**Computed maximum shift of a host atom and maximum gap near the Fermi level for copper vacancies**

The table gives the maximum shift of a host atom and maximum gap near the Fermi level of 12 copper vacancies, all of which I computed at the PBEsol level using GPAW 26.7.0.

| crystal | crystal structure | defect | max. shift of a host atom (Å) | max. gap near the Fermi level (eV) |
|---|---|---|---|---|
| GaCuSe2 | I-42d | Cu vacancy, cell of 31 atoms | 0.14 | 0.368 |
| Cu2ZnSnS4 | I-4 | Cu vacancy (site 2 of 2), cell of 31 atoms | 0.08 | 0.369 |
| GaCuTe2 | I-42d | Cu vacancy, cell of 31 atoms | 0.15 | 0.529 |
| Zn2InCuSe4 | I-42m | Cu vacancy, cell of 31 atoms | 0.12 | 0.579 |
| Cu4IBr3 | P-43m | Cu vacancy, cell of 31 atoms | 0.19 | 0.816 |
| TaNbCu6Te8 | P-42m | Cu vacancy (site 1 of 3), cell of 31 atoms | 0.06 | 0.825 |
| GaCuS2 | I-42d | Cu vacancy, cell of 31 atoms | 0.09 | 0.985 |
| Cu4I3Cl | P-43m | Cu vacancy, cell of 31 atoms | 0.16 | 1.089 |
| AlInCu2O4 | P-3m1 | Cu vacancy, cell of 31 atoms | 0.09 | 1.162 |
| Cu2O | R-3m | Cu vacancy (4-fold site), cell of 23 atoms | 0.07 | 1.204 |
| NaCuO | I4/mmm | Cu vacancy, cell of 35 atoms | 0.16 | 1.389 |
| Ba2ScCuO4 | P4/mmm | Cu vacancy, cell of 31 atoms | 0.16 | 2.277 |

The maximum gap near the Fermi level does not follow the maximum shift of a host atom in any clear way here. In terms of maximum shift of a host atom, the Cu vacancy in Cu4IBr3 (0.19 Å) and the Cu vacancy in TaNbCu6Te8 (0.06 Å) mark the two ends of the set.